## Crystals of three elements: calculated formation energies

Calculations with PBEsol, carried out in Quantum ESPRESSO, provide the formation energies of the 10 crystals of three elements listed below. The mean atomic mass is included for reference. It is determined by the formula, not by the calculations.

| crystal | structure | formation energy (eV/atom) | mean atomic mass (u) |
|---|---|---|---|
| NaGaO2 | R-3m | -1.89 | 31.18 |
| Ti3AlN4 | R-3m | -1.77 | 28.33 |
| TiNbN2 | P-3m1 | -1.44 | 42.20 |
| CdSbO3 | R3 | -1.23 | 56.43 |
| ZrTeO | I-4m2 | -1.13 | 78.27 |
| CrMo2N3 | R-3c | -0.63 | 47.65 |
| Cr8CN3 | C222 | -0.37 | 39.17 |
| Cd2Hg5S7 | R3m | -0.31 | 103.73 |
| GaIn2N3 | Cm | -0.18 | 56.90 |
| In2SbAs | F-43m | -0.11 | 106.58 |

The highest formation energy in the table belongs to In2SbAs (-0.11 eV/atom). The lowest belongs to NaGaO2 (-1.89 eV/atom). As a rule, though not without exceptions, the crystals with the higher formation energy are also those with the higher mean atomic mass. The tendency is not followed by Cr8CN3 and CdSbO3. Here Cr8CN3 has the higher formation energy, -0.37 eV/atom compared with -1.23 eV/atom, while its mean atomic mass of 39.17 u is lower than the value of 56.43 u for CdSbO3. For the 3 crystals in the table that contain oxygen, the mean formation energy amounts to -1.42 eV/atom. The remaining crystals average -0.69 eV/atom.